### Table of densities of states near the Fermi level for crystals of space group P3m1 that contain sulfur

The densities of states near the Fermi level given here for 13 crystals of space group P3m1 that contain sulfur are results of LDA calculations carried out with SIESTA. All structures had been relaxed with rev-vdW-DF2 before the values were calculated. Mean atomic masses are taken from the chemical formula and are not results of the calculations.

| crystal | mean atomic mass (u) | DOS within 0.2 eV of the Fermi level (states/eV per atom) |
|---|---|---|
| CrSeS | 54.3 | 0.583 |
| Nb2SeS3 | 60.2 | 0.904 |
| TiWSeS3 | 67.8 | 0.281 |
| VWSeS3 | 68.3 | 0.430 |
| ZrVSe3S | 68.5 | 0.464 |
| Sn2SeS3 | 68.8 | 0.403 |
| NbWSeS3 | 75.3 | 0.456 |
| TaMoSeS3 | 75.3 | 0.414 |
| Mo2Se3S | 76.8 | 0.380 |
| TaWSeS3 | 90.0 | 0.409 |
| WPbSeS3 | 94.4 | 0.356 |
| RePbSe2S2 | 102.6 | 0.784 |
| Re2Te2SeS | 123.1 | 0.915 |

The mean atomic mass and the density of states near the Fermi level do not appear to be related in any clear way here. Along VWSeS3 0.430 states/eV per atom, NbWSeS3 0.456 states/eV per atom, TaWSeS3 0.409 states/eV per atom, where only one element changes down a group, the density of states near the Fermi level shows no steady trend. Re2Te2SeS has the highest density of states near the Fermi level of the table, 0.915 states/eV per atom, and TiWSeS3 the lowest, 0.281 states/eV per atom.